We have now calculated the minimum direct gaps for 9 crystals of three elements, using PBE+D4 in VASP, and the results are collected in the table. For the geometry, we relied on structures relaxed earlier with PBEsol. The mean atomic mass is given by the formula of each crystal and is not an output of the calculations.

| crystal | structure | minimum direct gap (eV) | mean atomic mass (u) |
|---|---|---|---|
| Mg3CdF8 | Cmmm | 5.392 | 28.11 |
| InCuF4 | C2/m | 0.221 | 42.39 |
| Ca2BrN | R-3m | 2.384 | 43.52 |
| LuAlO3 | P6_3/mmc | 4.077 | 49.99 |
| KNaI2 | R-3m | 3.839 | 78.97 |
| Cd2SeS | R3m | 0.742 | 83.96 |
| CsAg3S2 | C2/m | 0.489 | 86.77 |
| Rb2IBr | P4/mmm | 4.059 | 94.44 |
| MgCdTe2 | P3m1 | 1.409 | 97.98 |

Knowing the minimum direct gap of a crystal in this table tells us little about its mean atomic mass. The minimum direct gap ranges from 0.221 eV for InCuF4 up to 5.392 eV for Mg3CdF8.